This section reports calculated distance to the site's neighbours and change in volume per atom for 17 point defects in crystals that contain selenium. All values were obtained with SevenNet-l3i5+D3(BJ) as implemented in SevenNet.

| crystal | crystal structure | defect | mean distance to neighbours (Å) | change in volume (%) |
|---|---|---|---|---|
| WTeSe | P3m1 | 25% Bi | 2.85 | 1.2 |
| Ga3InSe2S2 | P3m1 | Pb-doped, cell of 32 atoms | 2.74 | 2.3 |
| Ga3InTeSe3 | P3m1 | Sb-doped, cell of 32 atoms | 2.63 | 0.6 |
| Sb2Te2Se | R3m | Pb-doped, cell of 35 atoms | 3.10 | 0.8 |
| TaInSe2S2 | Pm | Sn-doped, cell of 24 atoms | 2.64 | 0.7 |
| SnSeS | P6_3mc | As-doped, +1.6% biaxial strain in the (0001) plane, cell of 24 atoms | 2.71 | -2.1 |
| WMoSe4 | P-6m2 | P-doped, cell of 24 atoms | 2.42 | -0.7 |
| Ga2In2Se3S | P3m1 | Cd-doped, cell of 32 atoms | 2.68 | 1.6 |
| Ga3InSe4 | P3m1 | 25% Sb, −1% biaxial strain in the (0001) plane | 2.96 | 4.7 |
| InSe | R3m | C-doped, cell of 28 atoms | 2.08 | -3.2 |
| BaGa4Se7 | Pc | S-doped, cell of 24 atoms | 2.36 | -1.4 |
| BiSbTe2Se | R3m | 14.3% Sn | 3.09 | 0.0 |
| W2Se3S | P3m1 | Cl-doped, cell of 24 atoms | 2.48 | -0.3 |
| In4Se3S | P3m1 | 6.25% Pb, +1% biaxial strain in the (0001) plane | 2.83 | 1.1 |
| Ga4TeSe3 | P6_3mc | 4.17% Ge | 2.51 | -0.1 |
| ZnCdTeSe | Pmm2 | 25% Bi | 2.76 | 4.1 |
| WMoTeSe3 | P-3m1 | 25% In | 2.87 | 2.5 |

As a rule, the crystals whose distance to the site's neighbours is larger are also those whose change in volume per atom is larger. The tendency is not without exceptions. The tendency does not hold for Pb-doped Sb2Te2Se and ZnCdTeSe with 25% Bi: with 3.10 Å the distance to the site's neighbours of Pb-doped Sb2Te2Se is larger than the 2.76 Å of ZnCdTeSe with 25% Bi, while the change in volume per atom of Pb-doped Sb2Te2Se, 0.8 %, is smaller than that of ZnCdTeSe with 25% Bi, 4.1 %. Another exception is found for BiSbTe2Se with 14.3% Sn and Pb-doped Ga3InSe2S2. Although BiSbTe2Se with 14.3% Sn has the larger distance to the site's neighbours, at 3.09 Å against 2.74 Å, its change in volume per atom of 0.0 % is smaller than the 2.3 % obtained for Pb-doped Ga3InSe2S2. With a distance to the site's neighbours of 2.74 Å, Pb-doped Ga3InSe2S2 is close to As-doped SnSeS (2.71 Å). Their changes in volume per atom, however, are clearly different: 2.3 % for Pb-doped Ga3InSe2S2 and -2.1 % for As-doped SnSeS.